**Calculated bulk modulus, Debye temperature and minimum direct gap of crystals that contain oxygen**

The bulk modulus, Debye temperature and minimum direct gap in this table belong to 15 crystals that contain oxygen and result from calculations with r2SCAN in VASP.

<table>
<tr><th>crystal</th><th>structure</th><th>bulk modulus (GPa)</th><th>elastic Debye temperature (K)</th><th>minimum direct gap (eV)</th></tr>
<tr><td>TiO2</td><td>Pbcn</td><td>231.1</td><td>728.44</td><td>3.042</td></tr>
<tr><td>ZrGeO4</td><td>Cmmm</td><td>227.8</td><td>664.25</td><td>1.930</td></tr>
<tr><td>Zr3GeO8</td><td>Cmmm</td><td>223.7</td><td>643.15</td><td>2.877</td></tr>
<tr><td>CsNbO3</td><td>cubic perovskite</td><td>182.0</td><td>594.16</td><td>1.701</td></tr>
<tr><td>NbGaO4</td><td>P2/c</td><td>215.9</td><td>571.33</td><td>3.698</td></tr>
<tr><td>YScO3</td><td>R-3</td><td>165.3</td><td>562.50</td><td>5.123</td></tr>
<tr><td>ScNbO4</td><td>P2/c</td><td>179.6</td><td>559.61</td><td>4.027</td></tr>
<tr><td>HfO2</td><td>Pca2_1</td><td>229.2</td><td>507.69</td><td>5.165</td></tr>
<tr><td>TaAgO3</td><td>cubic perovskite</td><td>227.5</td><td>482.41</td><td>2.585</td></tr>
<tr><td>KNbO3</td><td>R3m</td><td>126.2</td><td>452.87</td><td>3.642</td></tr>
<tr><td>KTaO3</td><td>Cmmm</td><td>148.9</td><td>452.63</td><td>3.294</td></tr>
<tr><td>PbSbAsO6</td><td>P312</td><td>119.0</td><td>392.76</td><td>3.049</td></tr>
<tr><td>Cd2SnO4</td><td>Pbam</td><td>158.3</td><td>380.53</td><td>1.084</td></tr>
<tr><td>AlSbO4</td><td>I-4</td><td>17.5</td><td>244.59</td><td>3.893</td></tr>
<tr><td>Au2O</td><td>Pn-3m</td><td>114.6</td><td>81.46</td><td>0.249</td></tr>
</table>

You can see a tendency for the Debye temperature to be higher where the bulk modulus is higher. The tendency breaks for HfO2 and CsNbO3. With 229.2 GPa against 182.0 GPa, the bulk modulus of HfO2 is higher, yet its Debye temperature (507.69 K) is lower than that of CsNbO3 (594.16 K).